Here I have collected mean nearest-neighbour distance and elastic constant C44 for 14 crystals that contain lanthanum. All values were calculated with PET-OMAD-S, using UPET.

| crystal | structure | mean nearest-neighbour distance (Å) | C44 (GPa) |
|---|---|---|---|
| LaPd3 | Cu3Au type | 2.9196 | 183.73 |
| LaRu2P2 | I4/mmm | 2.4953 | 45.35 |
| LaGa2 | P6/mmm | 2.7424 | 42.88 |
| LiLaGe | P6_3mc | 2.8244 | 34.49 |
| BaLaAl2Si2 | P6/mmm | 2.7964 | 33.92 |
| LaZn | CsCl type | 3.1846 | 29.65 |
| LaSn3 | Cu3Au type | 3.3507 | 29.41 |
| LaIn | CsCl type | 3.3630 | 28.60 |
| LaCd | CsCl type | 3.3538 | 24.28 |
| LaHg | CsCl type | 3.3229 | 22.39 |
| LaPb3 | Cu3Au type | 3.4684 | 18.48 |
| CaLa | CsCl type | 3.6476 | 17.08 |
| LaBi3 | Cu3Au type | 3.5088 | 16.72 |
| La6MgSi | P4/mmm | 3.3578 | 15.60 |

The highest elastic constant C44 in the table belongs to LaPd3 (183.73 GPa), the lowest to La6MgSi (15.60 GPa). In most pairs of crystals, the one with the higher elastic constant C44 has the smaller mean nearest-neighbour distance. LaPd3 and LaGa2 go against this tendency. LaPd3 has the higher elastic constant C44 (183.73 GPa against 42.88 GPa), yet its mean nearest-neighbour distance is larger (2.9196 Å against 2.7424 Å). When one element is replaced by the next one down its group, the elastic constant C44 goes down every time: LaZn 29.65 GPa, LaCd 24.28 GPa, LaHg 22.39 GPa.